The table that follows gives calculated values of maximum atomic spin moment and gap between filled and empty levels for 9 boron-doped crystals. All calculations were run in the unnamed plane-wave code with PBEsol.

```
crystal    crystal structure                     defect  max. spin moment of an atom (μB)  gap between filled and empty levels (eV)
CO2                   P3_121  B-doped, cell of 54 atoms                               0.1                                      0.00
ZrSiO4                I4_1/a  B-doped, cell of 60 atoms                               0.1                                      0.00
MgO2                    Pa-3  B-doped, cell of 48 atoms                               0.1                                      0.00
ZrHfSi2O8              I-4m2  B-doped, cell of 48 atoms                               0.1                                      0.13
ZnSiO3                   R-3  B-doped, cell of 40 atoms                               0.2                                      0.00
SiGe3O8                   C2  B-doped, cell of 48 atoms                               0.2                                      0.35
ZnSi2SnO7                 C2  B-doped, cell of 33 atoms                               0.3                                      0.08
Sc2Ge2O7                C2/m  B-doped, cell of 33 atoms                               0.4                                      0.44
CaGe2O5                  P-1  B-doped, cell of 32 atoms                               0.4                                      0.30
```

Broadly speaking, gap between filled and empty levels and maximum atomic spin moment move together: the crystals whose gap between filled and empty levels is larger mostly show a larger maximum atomic spin moment. Counter to this trend, the gap between filled and empty levels of B-doped ZrHfSi2O8 (0.13 eV) is larger than that of B-doped ZnSiO3 (0.00 eV), and yet the maximum atomic spin moment of B-doped ZrHfSi2O8 (0.1 μB) is smaller than that of B-doped ZnSiO3 (0.2 μB).